Values of volume per atom, density and band gap obtained for crystals that contain zinc

The following table contains the volume per atom, density and band gap of 10 crystals that contain zinc. These values were obtained by calculation with PBEsol+D3, run in SIESTA. The column of mean atomic mass followed from the formula alone and was not part of the calculated results.

```json
[
  {"crystal": "Mg5ZnO6", "structure": "C2/m", "volume per atom (Å³)": 9.347, "mean atomic mass (u)": 23.6, "density (g/cm³)": 4.19, "band gap (eV)": 3.6},
  {"crystal": "MgZnO2", "structure": "P-6m2", "volume per atom (Å³)": 11.126, "mean atomic mass (u)": 30.4, "density (g/cm³)": 4.54, "band gap (eV)": 1.3},
  {"crystal": "Mg3Zn5O8", "structure": "Pm", "volume per atom (Å³)": 11.757, "mean atomic mass (u)": 33.0, "density (g/cm³)": 4.66, "band gap (eV)": 1.7},
  {"crystal": "MgZn2O3", "structure": "Cm", "volume per atom (Å³)": 11.763, "mean atomic mass (u)": 33.8, "density (g/cm³)": 4.78, "band gap (eV)": 1.5},
  {"crystal": "Mg2Zn3CdO6", "structure": "P3m1", "volume per atom (Å³)": 9.968, "mean atomic mass (u)": 37.8, "density (g/cm³)": 6.29, "band gap (eV)": 1.4},
  {"crystal": "MgZn2CdO4", "structure": "P1", "volume per atom (Å³)": 13.260, "mean atomic mass (u)": 41.4, "density (g/cm³)": 5.19, "band gap (eV)": 0.8},
  {"crystal": "ZnS", "structure": "zinc blende", "volume per atom (Å³)": 19.137, "mean atomic mass (u)": 48.7, "density (g/cm³)": 4.23, "band gap (eV)": 2.4},
  {"crystal": "Zn3SeS2", "structure": "I-4m2", "volume per atom (Å³)": 19.554, "mean atomic mass (u)": 56.5, "density (g/cm³)": 4.80, "band gap (eV)": 2.1},
  {"crystal": "Ba2Zn3As2O2", "structure": "I4/mmm", "volume per atom (Å³)": 18.195, "mean atomic mass (u)": 72.5, "density (g/cm³)": 6.62, "band gap (eV)": 0.3},
  {"crystal": "Zn5Te4Se", "structure": "I-4", "volume per atom (Å³)": 26.824, "mean atomic mass (u)": 91.6, "density (g/cm³)": 5.67, "band gap (eV)": 1.4}
]
```

No crystal in the table exceeded Mg5ZnO6 in band gap (3.6 eV), and none fell below Ba2Zn3As2O2 (0.3 eV). The table showed a tendency for the band gap to be smaller in crystals where the density was higher. Compared with MgZnO2, Zn3SeS2 had a higher density, 4.80 g/cm³ against 4.54 g/cm³, and yet a larger band gap, 2.1 eV against 1.3 eV, contrary to the tendency.

With PBEsol+D3, band gaps generally come out smaller than those found by measurement.